### Calculated mean nearest-neighbour distance and elastic constant C13 of crystals of space group P3m1

This table holds 8 crystals of space group P3m1. Its columns give the mean nearest-neighbour distance and elastic constant C13. All values came from revPBE calculations in SIESTA.

```
crystal   mean nearest-neighbour distance (Å)  C13 (GPa)
YAlN2                                  2.0033        100
ZnSiN2                                 1.8020         67
Al3P2N                                 2.1579         49
Al3As2P                                2.4471         33
MgCd3Se4                               2.6948         28
MgCd3Te4                               2.8931         18
GaInSb2                                2.7824         17
Pb2SeS                                 3.0026         15
```

Mean nearest-neighbour distance and elastic constant C13 tended to move in opposite directions. A larger mean nearest-neighbour distance usually came with a lower elastic constant C13. The tendency failed for YAlN2 and ZnSiN2. YAlN2 had a larger mean nearest-neighbour distance (2.0033 Å against 1.8020 Å). But its elastic constant C13 of 100 GPa was higher than the 67 GPa of ZnSiN2. Pb2SeS had the largest mean nearest-neighbour distance in the table, 3.0026 Å. ZnSiN2 had the smallest, 1.8020 Å.